### Point defects in crystals that contain nitrogen: maximum shift of a host atom, gap between filled and empty levels and defect formation energy

Listed below are 12 point defects in crystals that contain nitrogen. Their maximum shift of a host atom, gap between filled and empty levels and defect formation energy were calculated in the unnamed code with r2SCAN.

```
crystal     crystal structure                                             defect  max. shift of a host atom (Å)  gap between filled and empty levels (eV)  defect formation energy (eV)
SiGe3Sn2N8                R3m         Sn vacancy (6-fold site), cell of 27 atoms                           0.09                                     0.000                          6.67
Al2Ga4P5N                  C2         Ga vacancy (next to 4 P), cell of 35 atoms                           0.32                                     0.000                          4.55
Zr4BrN4Cl3                  –  Cl vacancy (site 1 of 2), sheet, cell of 35 atoms                           0.07                                     0.161                          4.43
AlIn2N3                  P3m1          N vacancy (site 6 of 6), cell of 47 atoms                           0.31                                     0.000                          3.75
In4PN3                  P-43m                  In interstitial, cell of 33 atoms                           2.14                                     0.000                          2.41
LiGe2N3                Cmc2_1                  Li interstitial, cell of 37 atoms                           0.79                                     0.000                          2.35
ZnN6                       C2          N vacancy (site 8 of 8), cell of 41 atoms                           1.10                                     1.278                          0.60
Al2GaInN4               P-42m                Ga-on-In antisite, cell of 32 atoms                           0.15                                     2.442                         −1.45
SiGe4SnN8                 I-4                Si-on-Ge antisite, cell of 28 atoms                           0.11                                     2.225                         −2.42
InAlN2                  I-42d                Al-on-In antisite, cell of 32 atoms                           0.20                                     1.946                         −2.48
Ge2SiN4                    Cc  Si-on-Ge antisite (site 2 of 2), cell of 28 atoms                           0.09                                     3.184                         −2.60
SiGeSnN4                   Pm  Si-on-Sn antisite (site 1 of 2), cell of 28 atoms                           0.42                                     2.321                         −4.20
```

The 4 crystals that contain silicon have a mean gap between filled and empty levels of 1.933 eV, the others 0.728 eV. Where gap between filled and empty levels is larger, defect formation energy is mostly lower. The Cl vacancy in Zr4BrN4Cl3 and the Li interstitial in LiGe2N3 go against this. The Cl vacancy in Zr4BrN4Cl3 has the larger gap between filled and empty levels (0.161 eV against 0.000 eV) but a higher defect formation energy (4.43 eV against 2.35 eV). Each defect is neutral, and its energy counts atoms as exchanged with the pure elements.